Here we compare density and volume per atom for 13 crystals that contain zinc. The values come from calculations with PET-OMAD-S, run in UPET 0.3.1. The mean atomic mass is not a calculated result. It follows from the formula.

| crystal | mean atomic mass (u) | density (g/cm³) | volume per atom (Å³) |
|---|---|---|---|
| ZnPbTe2 (R-3m) | 132 | 7.96 | 27.5 |
| Mg2ZnO3 (P-6m2) | 27 | 4.02 | 11.2 |
| ZnWSe4 (P2/c) | 94 | 7.16 | 21.9 |
| ZnSn3 (P6_3/mmc) | 105 | 7.34 | 23.8 |
| ZnCd2HgS4 (P3m1) | 77 | 5.48 | 23.5 |
| ZnSnN2 (P-4m2) | 53 | 6.58 | 13.4 |
| ZnCd3Cu4Ag4 (Pmm2) | 91 | 9.38 | 16.0 |
| ZnAu2SnSe4 (I-42m) | 112 | 7.26 | 25.5 |
| ZnHg4Te5 (P1) | 151 | 7.54 | 33.2 |
| Mg5ZnO6 (P31m) | 24 | 3.29 | 11.9 |
| MgZn4Se5 (R3m) | 68 | 4.90 | 23.1 |
| Mg2Zn4Se5S (P3m1) | 61 | 4.43 | 23.0 |
| ZnSnO3 (R32) | 46 | 6.76 | 11.4 |

- Of all the crystals here, ZnHg4Te5 has the largest volume per atom. Its value is 33.2 Å³. The smallest volume per atom is that of Mg2ZnO3, 11.2 Å³.
- In most cases, the mean atomic mass is higher when the volume per atom is larger. This is a tendency, not a law.
- Not every crystal fits. ZnCd2HgS4 has a larger volume per atom than ZnWSe4 (23.5 Å³ against 21.9 Å³), but a lower mean atomic mass (77 u against 94 u).
- Split the table in two. The 3 crystals that contain oxygen average 11.5 Å³ in volume per atom, the others 23.1 Å³.